### Table of electron affinity, ionisation energy and band gap for films that contain magnesium

The table lists the electron affinity, ionisation energy and band gap of 17 films that contain magnesium, calculated with PBE in Quantum ESPRESSO. Before these calculations, the structures had been relaxed using PBEsol.

```
crystal              crystal structure                     film  electron affinity (eV)  ionisation energy (eV)  band gap (eV)
Mg4Be2Ge3(111)                       –  11 Å, Be at the surface                     4.5                   4.867          0.333
Mg2SeS(11-20)                     R-3m                    5.6 Å                     4.2                   4.609          0.454
LiMgN(001)                        Pnma                   12.5 Å                     2.4                   2.831          0.461
Mg2Ge(111)                           –  11 Å, Mg at the surface                     2.8                   3.302          0.509
MgCdSe2(11-20)                    R-3m                    7.9 Å                     4.4                   5.029          0.596
CaMg2Bi2(11-20)                  P-3m1                    9.5 Å                     3.4                   4.063          0.639
MgCd2O3(11-20)                    P3m1                    6.9 Å                     4.5                   5.641          1.125
Mg2AsI(11-20)                      R3m                   11.0 Å                     3.7                   4.926          1.262
Mg5Zn3Hg2O10(11-20)                  –   8 Å, Hg at the surface                     3.2                   4.923          1.731
Mg3Zn5Sn2O10(11-20)                  –   8 Å, Sn at the surface                     3.4                   5.265          1.898
Sr2MgH5I(10-10)                      –    9 Å, I at the surface                     3.1                   5.121          2.048
MgZnCd2S4(11-20)                  P3m1                   10.0 Å                     3.9                   6.000          2.147
MgZnSe2(11-20)                    P3m1                    8.2 Å                     3.6                   6.022          2.453
Mg2SiSnO6(100)                       –  10 Å, Sn at the surface                     4.0                   6.487          2.464
Mg2SnO4(010)                      Pbam                   14.7 Å                     3.6                   6.705          3.077
MgSiO3(100)                          –  10 Å, Si at the surface                     3.2                   6.501          3.262
MgF2(110)                       rutile                   16.4 Å                     2.8                   8.831          5.984
```

On the whole, the band gap tends to be larger where the ionisation energy is higher. Compare Mg4Be2Ge3(111) and Mg2Ge(111): the ionisation energy is higher for Mg4Be2Ge3(111) (4.867 eV as opposed to 3.302 eV), yet the band gap of Mg4Be2Ge3(111) is smaller, at 0.333 eV against 0.509 eV. The band gap is largest for MgF2(110), at 5.984 eV, and smallest for Mg4Be2Ge3(111), at 0.333 eV.